### Calculated density, Young's modulus, bulk modulus and volume per atom for crystals that contain oxygen

Listed here are 18 crystals that contain oxygen together with their density, Young's modulus, bulk modulus and volume per atom. The values were computed with PET-MAD-S 1.6 in UPET.

\begin{tabular}{lrrrr}
\hline
crystal & density (g/cm³) & Young's modulus (GPa) & bulk modulus (GPa) & volume per atom (Å³) \\
\hline
NaLiMo2O6 (R32) & 4.89 & 194.0 & 134.24 & 10.8 \\
Nb2PbO6 (P-31m) & 6.20 & 109.3 & 100.46 & 14.6 \\
ZrAg2WO6 (R-3) & 7.91 & 188.3 & 168.11 & 12.3 \\
Ir3WO8 (C2/m) & 11.25 & 268.7 & 234.16 & 10.9 \\
TiSiO4 (F-43m) & 1.90 & 70.3 & 111.36 & 20.4 \\
TiNbO4 (Pmn2\_1) & 5.11 & 233.5 & 219.48 & 11.1 \\
SnO2 (P4\_2/mnm) & 6.90 & 254.1 & 201.46 & 12.1 \\
Zn3O4 (Fd-3m) & 5.85 & 76.6 & 153.08 & 10.5 \\
GaCuW2O8 (P2) & 8.13 & 136.1 & 159.82 & 10.7 \\
RuO2 (rutile) & 7.08 & 283.8 & 244.42 & 10.4 \\
ReWMoO9 (P3m1) & 6.27 & 293.2 & 221.68 & 13.5 \\
BaCdW2O8 (I-4) & 7.10 & 25.0 & 81.93 & 14.5 \\
W2MoS6O3 (Cmmm) & 4.36 & 157.8 & 103.96 & 22.3 \\
W2SO5 (P4mm) & 5.50 & 78.5 & 51.98 & 18.1 \\
MgIn2O4 (spinel) & 5.92 & 164.8 & 150.26 & 12.7 \\
SiGe2SnO8 (Immm) & 6.02 & 326.8 & 233.48 & 9.6 \\
WMoO4 (P-42\_1m) & 8.55 & 336.8 & 253.70 & 11.1 \\
LiAlGeO4 (I-4) & 3.34 & 92.9 & 63.73 & 12.1 \\
\hline
\end{tabular}

- The highest Young's modulus in the table is that of WMoO4, at 336.8 GPa, and the lowest is that of BaCdW2O8, at 25.0 GPa.
- As a tendency, the crystals whose bulk modulus is higher also show a higher Young's modulus.
- Against the tendency, Zn3O4 shows a higher bulk modulus than W2MoS6O3 (153.08 GPa against 103.96 GPa) together with a lower Young's modulus (76.6 GPa against 157.8 GPa).
- TiSiO4 and LiAlGeO4 form a further pair that does not follow the tendency. For TiSiO4 the bulk modulus is 111.36 GPa and for LiAlGeO4 it is 63.73 GPa, so the bulk modulus of TiSiO4 is higher. The Young's modulus of TiSiO4, 70.3 GPa, is still lower than that of LiAlGeO4, 92.9 GPa.